For 11 crystals that contain tellurium, the formation energy, volume per atom and density were calculated with PET-OMAD-S using UPET, and the results are given below. The column of mean atomic mass is derived from the formula alone and involves no calculation. Calculations of this kind do not show whether all of these crystals can be made. Some exist only on paper.

```
crystal        structure  formation energy (eV/atom)  volume per atom (Å³)  density (g/cm³)  mean atomic mass (u)
SbTe4             P4/mcc                       0.040                  30.9              6.8                   126
GaGeSbTe4          I-4m2                      -0.031                  28.2              6.5                   111
Na2NbAg4BiTe8       Amm2                      -0.119                  34.2              5.5                   113
HgSnTeSe          P4/mmm                      -0.198                  26.7              8.2                   131
Sn5Te4Se            C2/m                      -0.322                  30.0              6.5                   118
TiZnTe4             P2/m                      -0.339                  26.8              6.4                   104
Sn4Pb4Te3SeS4     I4/mmm                      -0.384                  28.1              7.0                   118
Mg2BeHg2Te5          R3m                      -0.394                  31.6              5.8                   110
Be4Te3Se           P-43m                      -0.438                  20.8              5.0                    62
Cd2TeSe               C2                      -0.461                  31.1              5.8                   108
Sc4Te3Se3             Pm                      -1.394                  23.1              5.8                    80
```

Crystals with a higher formation energy mostly have a higher mean atomic mass as well. Compare GaGeSbTe4 and Sn5Te4Se: the formation energy is -0.031 eV/atom for GaGeSbTe4 and -0.322 eV/atom for Sn5Te4Se, while the mean atomic mass is 111 u and 118 u. So the crystal with the higher formation energy here has the lower mean atomic mass. Of all entries, SbTe4 has the highest formation energy (0.040 eV/atom) and Sc4Te3Se3 the lowest (-1.394 eV/atom). The 6 crystals that contain selenium have a mean formation energy of -0.533 eV/atom, the others one of -0.169 eV/atom.